### Crystals of space group Pmc2_1 that contain germanium compared by lattice parameter c and lattice parameter b

We calculated the lattice parameter c and lattice parameter b of 8 crystals of space group Pmc2_1 that contain germanium with SevenNet-l3i5, using SevenNet 0.13.0, and list them in the table.

| crystal | c (Å) | b (Å) |
|---|---|---|
| ScVSiGe | 6.90 | 5.077 |
| Pt4SiGe | 6.41 | 7.936 |
| PdPtSiGe | 5.69 | 6.232 |
| NiPdGe2 | 5.60 | 6.094 |
| NiPtGe2 | 5.52 | 6.012 |
| CoNiSiGe | 5.29 | 5.799 |
| Ni4SiGe | 5.09 | 7.191 |
| Co4SiGe | 4.95 | 7.128 |

The lattice parameter b ranges from 5.077 Å for ScVSiGe up to 7.936 Å for Pt4SiGe. Knowing the lattice parameter b of one of these crystals tells us little about its lattice parameter c.